**Computed effective hole mass, lattice parameter b and lattice parameter c for crystals of space group P1 that contain nitrogen**

We calculated the effective hole mass, lattice parameter b and lattice parameter c of 6 crystals of space group P1 that contain nitrogen with LDA as implemented in VASP 6.6.1, and the table that follows reports the values obtained.

```
crystal       hole mass (mₑ)   b (Å)   c (Å)
HfSi2GeN4O2              2.1  5.5225  5.5573
ScAlGa2In2N6             2.1  5.7277  5.7390
Y2AlGa2InN6              1.5  5.9151  5.9343
Zn4SiGe3N8               0.7  5.3536  6.3111
Mg4Si3GeN8               1.5  5.2976  6.4588
Y2Sc6AlInN10             0.5  6.3702  7.1990
```

The lattice parameter c and the effective hole mass broadly move in opposite directions, so that crystals whose lattice parameter c is larger usually have a smaller effective hole mass. Not all crystals follow the trend, as Mg4Si3GeN8 and Zn4SiGe3N8 show. The lattice parameter c is larger for Mg4Si3GeN8 (6.4588 Å versus 6.3111 Å), but the effective hole mass of Mg4Si3GeN8, 1.5 mₑ, is larger than that of Zn4SiGe3N8, 0.7 mₑ. Of all the crystals listed, Y2Sc6AlInN10 shows the largest lattice parameter c (7.1990 Å) and HfSi2GeN4O2 the smallest (5.5573 Å).